Calculated effective hole mass, effective electron mass and minimum direct gap for crystals of three elements

This table holds the effective hole mass, effective electron mass and minimum direct gap of 10 crystals of three elements. The numbers come from rSCAN calculations run in GPAW. Structure relaxation was a separate step. It used another method, PBEsol. The column with mean atomic mass is not a result of the calculations. It follows directly from the formula.

| crystal | structure | hole mass (mₑ) | electron mass (mₑ) | minimum direct gap (eV) | mean atomic mass (u) |
|---|---|---|---|---|---|
| Tl3AsS3 | R3m | 0.404 | 0.340 | 0.99 | 112 |
| TlCuO | Cmcm | 0.638 | 0.154 | 0.50 | 95 |
| Lu2H2C | I-4m2 | 0.487 | 1.465 | 1.59 | 73 |
| TaGaC2 | P6_3mc | 0.979 | 0.405 | 1.41 | 69 |
| Ga3In2N5 | C2 | 0.293 | 0.111 | 1.12 | 51 |
| Cu4SO | P-43m | 0.409 | 0.196 | 1.41 | 50 |
| Si3PbC4 | P3m1 | 0.586 | 0.344 | 1.38 | 42 |
| ZrSiC2 | R3m | 0.777 | 0.506 | 1.26 | 36 |
| GaAlN2 | C2 | 0.495 | 0.260 | 2.73 | 31 |
| CaMgO2 | R-3m | 0.951 | 0.729 | 5.24 | 24 |

As a rule, a higher mean atomic mass comes with a smaller minimum direct gap. There may be exceptions. Not all crystals follow it. Lu2H2C has a higher mean atomic mass than ZrSiC2, 73 u versus 36 u. Its minimum direct gap, however, is larger: 1.59 eV versus 1.26 eV. The minimum direct gap is largest for CaMgO2 (5.24 eV) and smallest for TlCuO (0.50 eV).